The table below lists the lattice parameter b, mean nearest-neighbour distance and band gap of 7 crystals of space group Pnna, calculated with r2SCAN in the unnamed code. The mean atomic mass requires no calculation of the crystal, as it is fixed by the chemical formula.

```
crystal,b (Å),mean nearest-neighbour distance (Å),band gap (eV),mean atomic mass (u)
NbAsO4,11.74,1.8224,2.835,39
SbAsO4,11.68,1.8811,2.852,43
NbSbO4,11.89,1.9321,2.823,46
GaCl2,9.60,2.3370,4.207,47
TaAsO4,11.71,1.8464,3.346,53
NbBiO4,11.72,1.9485,3.477,61
InCl2,9.96,2.5175,3.063,62
```

The largest mean nearest-neighbour distance in the table belongs to InCl2 (2.5175 Å), the smallest to NbAsO4 (1.8224 Å). A higher mean atomic mass mostly goes together with a larger mean nearest-neighbour distance in this table. One departure from the trend concerns TaAsO4 and NbSbO4. With a mean atomic mass of 53 u, TaAsO4 lies above NbSbO4 at 46 u, but its mean nearest-neighbour distance, 1.8464 Å, is smaller than that of NbSbO4, 1.9321 Å. Along the series NbAsO4 1.8224 Å, NbSbO4 1.9321 Å, NbBiO4 1.9485 Å, in which a single element is exchanged for the one below it in its group, the mean nearest-neighbour distance becomes larger at each step.